These are calculated values, not measured ones: band gaps for 12 crystals of space group Cm, computed with PBE+D3(BJ) using CP2K 2026.2. The crystal structures were relaxed with PBEsol beforehand, and these calculations use those geometries. The mean atomic mass follows from the formula alone and was not computed. Band gaps calculated with PBE+D3(BJ) are usually smaller than measured ones.

```
crystal       band gap (eV)  mean atomic mass (u)
Al5As2P3              1.485                  37.8
GaInO3                1.451                  46.5
MgZn3O4               1.318                  35.6
Ga5As2P3              1.217                  59.1
AlGa4SbAsP3           0.774                  59.5
AlGa4SbAs2P2          0.703                  63.9
In5As2P3              0.202                  81.7
InAu                  0.000                 155.9
In4Sb2AsP             0.000                 101.1
AlInB2Sb4             0.000                  81.3
GaSn11                0.000                 114.6
Hg5Te4Se              0.000                 159.2
```

The mean atomic mass and the band gap tend to move in opposite directions in this table. Al5As2P3 and MgZn3O4 go against this: the mean atomic mass of Al5As2P3 is higher (37.8 u against 35.6 u), yet its band gap is larger (1.485 eV against 1.318 eV).